## Calculated bulk modulus, formation energy and band gap of crystals of space group Cm that contain arsenic

We calculated the bulk modulus, formation energy and band gap of 6 crystals of space group Cm that contain arsenic. The method was PBE, and the runs were done in GPAW 26.7.0.

```
crystal      bulk modulus (GPa)  formation energy (eV/atom)  band gap (eV)
NbVAs4                    122.8                       −0.46          0.000
Al4Sb2AsP                  59.8                       −0.33          0.954
Al2GaSbAs2                 58.9                       −0.33          0.692
Al2SbAs                    56.8                       −0.31          1.047
GaInAs2                    55.4                       −0.29          0.000
AlGa3Bi2As2                47.4                       −0.15          0.000
```

For these crystals, the bulk modulus and the band gap show no clear link. Group the crystals. The 3 that contain antimony have a mean band gap of 0.898 eV. The remaining ones have a mean of 0.000 eV.